Here we compare 13 crystals of space group P6_3/mmc. We calculate their formation energy, density and mean nearest-neighbour distance with vdW-DF-cx, using SIESTA. Unlike the other columns, the mean atomic mass is not a calculated result but follows from the formula.

```
crystal	formation energy (eV/atom)	mean atomic mass (u)	density (g/cm³)	mean nearest-neighbour distance (Å)
TaS2	-1.30	81.7	7.125	2.47
BN	-1.51	12.4	2.382	1.46
PtSe2	0.06	117.7	9.360	2.59
CaCuSb	-0.67	75.1	5.488	2.80
SrCuSb	-0.71	91.0	5.971	2.86
BaS	-2.23	84.7	3.594	3.08
Nb2Al3Ni	-0.49	54.2	6.089	2.56
HfW3C2	0.09	125.7	15.695	2.28
ZrSi	-0.23	59.7	4.100	2.64
BaCuSb	-0.71	107.5	6.337	2.94
CuSe	0.03	71.3	5.766	2.39
Na2MgHg	-0.19	67.7	4.464	2.97
WS2	-1.03	82.7	7.771	2.42
```

HfW3C2 has the highest density in the table, 15.695 g/cm³, and BN has the lowest density, 2.382 g/cm³. Crystals with a higher density mostly have a higher mean atomic mass as well. Nb2Al3Ni and BaS break the tendency. The density is higher for Nb2Al3Ni (6.089 g/cm³, against 3.594 g/cm³), while the mean atomic mass is lower for Nb2Al3Ni (54.2 u, against 84.7 u). Density divides the mean atomic mass by the volume per atom. For BaS the volume is 39.13 Å³, for Nb2Al3Ni it is 14.79 Å³. This larger volume is why BaS is the less dense of the two, even with its heavier atoms. In the series CaCuSb 5.488 g/cm³, SrCuSb 5.971 g/cm³, BaCuSb 6.337 g/cm³, one element moves down a group, and the density rises at each step.